## Calculated band gaps of crystals of three elements

Listed here are 11 crystals of three elements together with their band gaps, as calculated in Elk 10.4.9 at the LDA level. These calculations start from structures that had already been relaxed with PBE+D3(BJ). The mean atomic mass given for each crystal follows from its formula alone.

\begin{tabular}{lrr}
\hline
crystal & mean atomic mass (u) & band gap (eV) \\
\hline
ZrTiS4 (P3m1) & 44.56 & 0.17 \\
CdH2O2 (P-3m1) & 29.28 & 1.47 \\
TiSeS (P-6m2) & 52.97 & 0.00 \\
Al2SeS (R3m) & 41.25 & 1.17 \\
Ti5AlI2 (I4/mmm) & 65.01 & 0.00 \\
GaInS2 (P-6m2) & 62.17 & 0.77 \\
AlBAs2 (P-6m2) & 46.91 & 0.00 \\
YTeCl (P6\_3mc) & 83.99 & 1.27 \\
GaInS2 (P-3m1) & 62.17 & 0.76 \\
SnSeS (C2/m) & 76.58 & 0.55 \\
B2PN (Cm) & 16.65 & 0.00 \\
\hline
\end{tabular}

Among the 3 crystals that contain titanium, the band gap averages 0.06 eV. Among the remaining crystals it averages 0.75 eV. Knowing the band gap of a crystal in this set gives little indication of its mean atomic mass.